### Calculated minimum direct gaps of crystals of space group P-3m1

Below are 7 crystals of space group P-3m1 with their minimum direct gaps, as calculated in VASP with DD-RSH-CAM. We relaxed the structures with r2SCAN first and then ran the calculations on them. The mean atomic mass is not a calculated result. It follows directly from the formula.

| crystal | mean atomic mass (u) | minimum direct gap (eV) |
|---|---|---|
| Ca2CdO3 | 40.1 | 5.457 |
| Sr2CaSe3 | 75.4 | 4.301 |
| Sr2CaS3 | 51.9 | 4.701 |
| Sr2CaO3 | 43.9 | 6.533 |
| BaHfSb2O8 | 57.3 | 6.084 |
| Sr2CaTe3 | 99.7 | 3.653 |
| Ca2MgO3 | 25.4 | 7.587 |

On the whole, the mean atomic mass and the minimum direct gap move in opposite directions: a higher mean atomic mass tends to come with a smaller minimum direct gap. Sr2CaO3 and Ca2CdO3 go the other way. Although the mean atomic mass of Sr2CaO3 (43.9 u) is higher than that of Ca2CdO3 (40.1 u), the minimum direct gap of Sr2CaO3 (6.533 eV) is larger than that of Ca2CdO3 (5.457 eV).